## Distance to the site's neighbours and substitution energy of aluminium-doped crystals that contain silicon

Below, the table shows the distance to the site's neighbours and substitution energy of 18 aluminium-doped crystals that contain silicon, as we calculate them with PET-OMat-S in UPET.

| crystal | crystal structure | defect | mean distance to neighbours (Å) | substitution energy (eV) |
|---|---|---|---|---|
| Si2GeC | R3m | Al-doped, cell of 28 atoms | 2.169 | −1.503 |
| MgZnSiO4 | Imma | Al-doped, cell of 56 atoms | 1.966 | −0.391 |
| Si8GeSn | R3m | Al-doped, cell of 40 atoms | 2.418 | −0.264 |
| Si4Sn | R3m | Al-doped, cell of 30 atoms | 2.429 | −0.157 |
| NiSi | Pnma | Al-doped, cell of 32 atoms | 2.488 | −0.127 |
| Si3Sn3N8 | C2 | Al-doped, cell of 28 atoms | 1.938 | 0.049 |
| W3Si5Ge | Fmm2 | Al-doped, cell of 27 atoms | 2.671 | 0.063 |
| SiSn | R-3m | Al-doped, cell of 28 atoms | 2.604 | 0.137 |
| Si | R-3 | Al-doped, cell of 32 atoms | 2.520 | 0.391 |
| HfSiC2 | P3m1 | Al-doped, cell of 72 atoms | 2.103 | 0.491 |
| MoSi2C3 | P3m1 | Al-doped, cell of 48 atoms | 2.004 | 0.606 |
| Si7Ge2C | Cm | Al-doped, cell of 40 atoms | 2.411 | 0.662 |
| Si5GeN8 | I-4 | Al-doped, cell of 28 atoms | 1.874 | 0.664 |
| La3Si2 | P4/mbm | Al-doped, cell of 30 atoms | 2.513 | 0.819 |
| RuWSi | P-62m | Al-doped, cell of 27 atoms | 2.413 | 0.983 |
| Y5Si3 | P6_3/mcm | Al-doped, cell of 32 atoms | 3.225 | 1.130 |
| Zr2SiSnO8 | I-4m2 | Al-doped, cell of 48 atoms | 1.774 | 1.597 |
| SiGeO4 | I-4 | Al-doped, cell of 30 atoms | 1.760 | 1.961 |

The substitution energy does not follow the distance to the site's neighbours in any clear way here. The mean distance to the site's neighbours is 1.833 Å for the 3 crystals that contain oxygen, compared with 2.385 Å for the rest of the table. The distance to the site's neighbours ranges from 1.760 Å for Al-doped SiGeO4 up to 3.225 Å for Al-doped Y5Si3. Each defect is neutral, and its energy refers to exchange of atoms with the pure elements.